## Data brief: maximum shift of a host atom, defect formation energy and outward shift of the neighbours of point defects in crystals that contain zinc

Below are maximum shift of a host atom, defect formation energy and outward shift of the neighbours of 8 point defects in crystals that contain zinc. None of the values is measured. They were computed in UPET 0.3.1 with PET-OMAD-S+D3(BJ).

<table>
<tr><th>crystal</th><th>crystal structure</th><th>defect</th><th>max. shift of a host atom (Å)</th><th>defect formation energy (eV)</th><th>mean outward shift of neighbours (Å)</th></tr>
<tr><td>MgZnHgTe3</td><td>P3m1</td><td>Hg-on-Zn antisite, cell of 24 atoms</td><td>0.30</td><td>0.438</td><td>0.13</td></tr>
<tr><td>ZnCdSeS</td><td>P3m1</td><td>S-on-Se antisite, +1% biaxial strain in the (0001) plane, cell of 36 atoms</td><td>0.09</td><td>−0.270</td><td>−0.09</td></tr>
<tr><td>Zn3SeS2</td><td>Cm</td><td>S vacancy (site 1 of 2), +1.2% biaxial strain in the (11-20) plane, cell of 23 atoms</td><td>0.66</td><td>4.122</td><td>−0.18</td></tr>
<tr><td>Zn2CdSe3</td><td>P6_3mc</td><td>Zn vacancy (site 1 of 2), cell of 47 atoms</td><td>0.35</td><td>2.793</td><td>−0.18</td></tr>
<tr><td>Zn2SeS</td><td>P3m1</td><td>Zn vacancy (next to 1 S and 3 Se), cell of 35 atoms</td><td>0.24</td><td>3.209</td><td>−0.21</td></tr>
<tr><td>Zn5Te2S3</td><td>C2</td><td>Zn vacancy (site 3 of 3), cell of 39 atoms</td><td>0.43</td><td>2.264</td><td>−0.24</td></tr>
<tr><td>HgZnTe2</td><td>R3m</td><td>Zn vacancy, cell of 27 atoms</td><td>0.47</td><td>1.583</td><td>−0.25</td></tr>
<tr><td>ZnCd3HgSe5</td><td>Cm</td><td>Se vacancy (site 6 of 6), cell of 39 atoms</td><td>0.90</td><td>1.497</td><td>−0.49</td></tr>
</table>

The outward shift of the neighbours spans from −0.49 Å for the Se vacancy in ZnCd3HgSe5 to 0.13 Å for the Hg-on-Zn antisite in MgZnHgTe3. The trend is negative. A larger maximum shift of a host atom usually comes with a smaller outward shift of the neighbours. The S vacancy in Zn3SeS2 goes against this trend. Its maximum shift of a host atom is larger than that of the Zn vacancy in Zn5Te2S3, 0.66 Å against 0.43 Å. Yet its outward shift of the neighbours is larger, −0.18 Å against −0.24 Å.

Defects are treated as neutral. The reference for exchanged atoms is the pure elements.